We calculated the density of states near the Fermi level and Fermi velocity of 15 elemental crystals with HSE06 as implemented in VASP, and the table that follows reports the values obtained. All calculations start from crystal structures that had been relaxed beforehand with r2SCAN.

| crystal | DOS within 0.2 eV of the Fermi level (states/eV per atom) | mean Fermi velocity (×10⁵ m/s) |
|---|---|---|
| Ta (bcc) | 1.025 | 7.5 |
| Mo (fcc) | 0.975 | 6.7 |
| Au (fcc) | 0.231 | 16.6 |
| Sn (I4_1/amd) | 0.402 | 14.5 |
| Cu (fcc) | 0.219 | 14.9 |
| Ag (bcc) | 0.244 | 16.1 |
| Nb (bcc) | 1.200 | 7.0 |
| W (bcc) | 0.284 | 10.3 |
| Rh (fcc) | 0.847 | 8.7 |
| In (fcc) | 0.344 | 18.7 |
| Rh (R-3m) | 1.038 | 5.9 |
| Te (Pm-3m) | 0.441 | 19.6 |
| Mo (hcp) | 0.811 | 7.4 |
| Ru (hcp) | 0.597 | 9.1 |
| Sn (bcc) | 0.512 | 16.9 |

- At the upper end of the density of states near the Fermi level values stands Nb with 1.200 states/eV per atom, and at the lower end stands Cu with 0.219 states/eV per atom.
- A general tendency emerges from the data, in that a lower Fermi velocity is usually found in crystals with a higher density of states near the Fermi level.
- Not all crystals follow the trend, as Te and Cu show. The density of states near the Fermi level is higher for Te (0.441 states/eV per atom versus 0.219 states/eV per atom), but the Fermi velocity of Te, 19.6 ×10⁵ m/s, is higher than that of Cu, 14.9 ×10⁵ m/s.